**Crystals of space group P3m1 that contain nitrogen: bulk modulus, elastic constant C44, Young's modulus and elastic constant C11**

For 10 crystals of space group P3m1 that contain nitrogen, the bulk modulus, elastic constant C44, Young's modulus and elastic constant C11 shown below come from calculations with SevenNet-l3i5, run in SevenNet 0.13.0. A word of caution: calculations like these do not show that each crystal can be made, and some have never existed outside of paper.

| crystal | bulk modulus (GPa) | C44 (GPa) | Young's modulus (GPa) | C11 (GPa) |
|---|---|---|---|---|
| In3AsN2 | 88.57 | 20.75 | 69 | 123.7 |
| Al2Ga4As3N3 | 73.34 | 27.52 | 72 | 97.5 |
| Y2AlGaN4 | 130.66 | 24.01 | 100 | 186.2 |
| ZrTi2Nb3N6 | 272.62 | 125.63 | 260 | 391.5 |
| TiCr4CN4 | 340.33 | 111.79 | 379 | 524.0 |
| HfTi4CrN6 | 224.72 | 76.10 | 228 | 367.9 |
| MgSnN2 | 105.88 | 46.13 | 134 | 189.7 |
| HfTi4NbN6 | 272.82 | 144.24 | 316 | 423.6 |
| TaNbVN3 | 208.57 | 87.69 | 284 | 337.2 |
| GaBAsN | 88.50 | 34.74 | 101 | 137.4 |

HfTi4NbN6 tops the list for elastic constant C44 with 144.24 GPa, while In3AsN2 comes last with 20.75 GPa. By and large, the higher the elastic constant C44, the higher the Young's modulus. Not every pair fits. With an elastic constant C44 of 27.52 GPa, Al2Ga4As3N3 is ahead of Y2AlGaN4 at 24.01 GPa, but its Young's modulus of 72 GPa is lower than the 100 GPa of Y2AlGaN4. Split the table in two. The 4 crystals that contain titanium average 114.44 GPa in elastic constant C44, the remainder 40.14 GPa.